Calculated density, mean nearest-neighbour distance and Fermi velocity for crystals that contain cobalt

The table below gives the density, mean nearest-neighbour distance and Fermi velocity of 16 crystals that contain cobalt, calculated with PBEsol in Quantum ESPRESSO.

| crystal | density (g/cm³) | mean nearest-neighbour distance (Å) | mean Fermi velocity (×10⁵ m/s) |
|---|---|---|---|
| CoSi (zinc blende) | 4.6 | 2.175 | 5.8 |
| CoSiC (half-Heusler) | 5.4 | 2.145 | 5.2 |
| CoSi (rock salt) | 5.9 | 2.305 | 4.5 |
| CoCuPt2 (R3m) | 16.1 | 2.545 | 4.2 |
| TaCoIrRu (Pmmm) | 16.3 | 2.663 | 3.9 |
| TaCoRhRu (Pmmm) | 13.7 | 2.653 | 3.8 |
| CoMo2 (fluorite) | 9.2 | 2.452 | 3.4 |
| Co2PdPt (C2/m) | 13.5 | 2.604 | 3.2 |
| TaAl2Co (I-4m2) | 8.7 | 2.692 | 3.2 |
| TiAlCoCu (Pmm2) | 6.4 | 2.401 | 3.2 |
| Fe2CoPt (Cmmm) | 12.4 | 2.578 | 3.1 |
| CoCuRu (P3m1) | 10.4 | 2.498 | 2.9 |
| FeCo2Ni (Pmm2) | 9.1 | 2.454 | 2.7 |
| FeCoNi (I4mm) | 9.0 | 2.450 | 2.7 |
| CoNi2Ru (P3m1) | 10.2 | 2.459 | 2.6 |
| AlCoNiPt (P4mm) | 11.6 | 2.471 | 2.3 |

A higher density usually goes with a larger mean nearest-neighbour distance in this table. This is a tendency, and it has exceptions. The tendency does not hold everywhere. Take AlCoNiPt and TaAl2Co: AlCoNiPt has the higher density, 11.6 g/cm³ against 8.7 g/cm³, but its mean nearest-neighbour distance of 2.471 Å is smaller than the 2.692 Å of TaAl2Co. The mean nearest-neighbour distance runs from 2.145 Å for CoSiC up to 2.692 Å for TaAl2Co.